### Table of formation energy, mean nearest-neighbour distance and band gap for crystals of space group P31m

Listed here are formation energy, mean nearest-neighbour distance and band gap for 9 crystals of space group P31m. They were obtained from calculations with VASP at the PBEsol level. Unlike the other columns, the mean atomic mass is obtained from the formula and not computed.

| crystal | formation energy (eV/atom) | mean nearest-neighbour distance (Å) | band gap (eV) | mean atomic mass (u) |
|---|---|---|---|---|
| FeCo3Ni3Pd2 | 0.0474 | 2.46 | 0.0 | 69.1 |
| Cd12TeSe2S9 | -0.5745 | 2.55 | 0.4 | 80.1 |
| Zn3Cd2HgTe3Se3 | -0.3761 | 2.59 | 0.0 | 103.4 |
| Al5InSb6 | -0.0983 | 2.68 | 0.8 | 81.7 |
| Zn6Se5S | -0.6835 | 2.39 | 1.4 | 68.3 |
| AlIn5N6 | -0.2616 | 2.04 | 0.3 | 57.1 |
| Pt6Si2Ge | -0.5571 | 2.43 | 0.0 | 144.4 |
| Ga5InN6 | -0.5119 | 1.96 | 1.4 | 45.6 |
| TaNb2V3N6 | -0.9455 | 1.89 | 0.0 | 50.3 |

The mean nearest-neighbour distance ranges from 1.89 Å for TaNb2V3N6 to 2.68 Å for Al5InSb6. Crystals with a larger mean nearest-neighbour distance tend to have a higher mean atomic mass as well, though not in every case. A counterexample is Cd12TeSe2S9 against Pt6Si2Ge: its mean nearest-neighbour distance is larger (2.55 Å against 2.43 Å), but its mean atomic mass of 80.1 u is lower than the 144.4 u of Pt6Si2Ge.

The results say nothing about whether every crystal listed can be produced. Some of them exist only on paper.